### Crystals of three elements: maximum zone-centre phonon frequency without LO shift, formation energy and volume per atom

For 16 crystals of three elements, we calculated the maximum zone-centre phonon frequency without LO shift, formation energy and volume per atom with SevenNet-0, using SevenNet. The results are collected in the table below.

| crystal | structure | max. phonon at Γ, no LO shift (cm⁻¹) | formation energy (eV/atom) | volume per atom (Å³) |
|---|---|---|---|---|
| SiTeO4 | Cmmm | 734 | -1.548 | 11.145 |
| Co2NiSi6 | P-3m1 | 383 | -0.453 | 13.014 |
| SiGeSn2 | Pm | 401 | 0.103 | 28.770 |
| YPt6B2 | P6/mmm | 582 | -0.650 | 16.860 |
| CuSbSe2 | R3m | 189 | -0.122 | 27.075 |
| YSc2N3 | Immm | 547 | -1.850 | 12.646 |
| NbAlO4 | P-4m2 | 700 | -2.546 | 10.053 |
| Si3Ge2Sn | P3m1 | 406 | 0.057 | 23.518 |
| Zr2Hf3N5 | R-3m | 488 | -1.759 | 11.933 |
| NbWC | P4/nmm | 607 | -0.394 | 13.065 |
| TiCu2Ir | F-43m | 184 | -0.354 | 13.562 |
| Hf2Sb2O7 | Fd-3m | 765 | -2.379 | 13.604 |
| GaInTe3 | P6_3/mmc | 194 | -0.204 | 32.976 |
| TiZn2Co | P4/mmm | 234 | -0.158 | 13.423 |
| Mg5CuO6 | Cm | 546 | -2.291 | 11.376 |
| BaZrN2 | R-3m | 604 | -1.123 | 16.274 |

SiGeSn2 has the highest formation energy in the table, 0.103 eV/atom, and NbAlO4 the lowest, -2.546 eV/atom. In most cases, the crystal with the higher formation energy also has the larger volume per atom. An example that does not fit is SiTeO4, whose formation energy (-1.548 eV/atom) is higher than that of Hf2Sb2O7 (-2.379 eV/atom), although its volume per atom (11.145 Å³) is smaller than that of Hf2Sb2O7 (13.604 Å³). TiZn2Co and YPt6B2 are another exception. TiZn2Co has the higher formation energy (-0.158 eV/atom against -0.650 eV/atom), yet its volume per atom is smaller than that of YPt6B2 (13.423 Å³ against 16.860 Å³).